The following table holds results for 6 crystals of the WC type, namely their density, lattice parameter a and Fermi velocity. These were computed with PBEsol+SOC in VASP 6.6.1. No calculation is involved in the mean atomic mass, which is obtained from the formula.

<table>
<tr><th>crystal</th><th>density (g/cm³)</th><th>mean atomic mass (u)</th><th>a (Å)</th><th>mean Fermi velocity (×10⁵ m/s)</th></tr>
<tr><td>TiSe</td><td>6.37</td><td>63</td><td>3.371</td><td>2.251</td></tr>
<tr><td>CuIr</td><td>16.24</td><td>128</td><td>2.655</td><td>2.699</td></tr>
<tr><td>WN</td><td>16.35</td><td>99</td><td>2.843</td><td>6.793</td></tr>
<tr><td>CuPt</td><td>15.97</td><td>129</td><td>2.695</td><td>6.421</td></tr>
<tr><td>CuRu</td><td>10.85</td><td>82</td><td>2.599</td><td>3.580</td></tr>
<tr><td>VSe</td><td>7.18</td><td>65</td><td>3.277</td><td>3.083</td></tr>
</table>

- The Fermi velocity mostly follows the density, so that a higher density tends to come with a higher Fermi velocity.
- One exception is CuIr compared with CuRu: its density is higher, 16.24 g/cm³ against 10.85 g/cm³, but its Fermi velocity of 2.699 ×10⁵ m/s is lower than the 3.580 ×10⁵ m/s of CuRu.
- The two ends of the Fermi velocity column are WN, whose value of 6.793 ×10⁵ m/s is the highest, and TiSe, whose value of 2.251 ×10⁵ m/s is the lowest.
- A similar density does not mean a similar Fermi velocity here. The density is 16.24 g/cm³ for CuIr and 15.97 g/cm³ for CuPt, while the Fermi velocity is 2.699 ×10⁵ m/s and 6.421 ×10⁵ m/s.